# Computed Fermi velocity and density of states near the Fermi level of crystals of space group P4/mmm

The Fermi velocity and density of states near the Fermi level shown here were obtained from PBEsol calculations in FLEUR MaX-R8.1 for 11 crystals of space group P4/mmm. The mean atomic mass was not calculated in the runs. It was worked out from the chemical formula.

<table>
<tr><th>crystal</th><th>mean Fermi velocity (×10⁵ m/s)</th><th>mean atomic mass (u)</th><th>DOS within 0.2 eV of the Fermi level (states/eV per atom)</th></tr>
<tr><td>CoNiO2</td><td>1.866</td><td>37.4</td><td>1.49</td></tr>
<tr><td>Co2NiRh</td><td>2.762</td><td>69.9</td><td>1.36</td></tr>
<tr><td>FeNiO2</td><td>1.815</td><td>36.6</td><td>0.98</td></tr>
<tr><td>CoRuMo2</td><td>4.629</td><td>88.0</td><td>0.93</td></tr>
<tr><td>FeCoO2</td><td>1.446</td><td>36.7</td><td>0.86</td></tr>
<tr><td>TiAlRu2</td><td>3.877</td><td>69.2</td><td>0.63</td></tr>
<tr><td>Cu2AgRh</td><td>4.544</td><td>84.5</td><td>0.61</td></tr>
<tr><td>TaNbC2</td><td>8.675</td><td>74.5</td><td>0.34</td></tr>
<tr><td>CuAu</td><td>10.629</td><td>130.3</td><td>0.31</td></tr>
<tr><td>CuAu3</td><td>10.092</td><td>163.6</td><td>0.27</td></tr>
<tr><td>HgPbS2</td><td>7.209</td><td>118.0</td><td>0.23</td></tr>
</table>

CuAu had the highest Fermi velocity of all the crystals, 10.629 ×10⁵ m/s, whereas the Fermi velocity of FeCoO2 was the lowest, 1.446 ×10⁵ m/s. When the crystals were compared, those with a higher mean atomic mass mostly also had a higher Fermi velocity. This did not hold for CoRuMo2 and TaNbC2. The mean atomic mass of CoRuMo2 was higher, 88.0 u against 74.5 u, yet its Fermi velocity was lower, 4.629 ×10⁵ m/s against 8.675 ×10⁵ m/s. For the 3 crystals that contain oxygen, the mean Fermi velocity came to 1.709 ×10⁵ m/s, compared with 6.552 ×10⁵ m/s for all the others.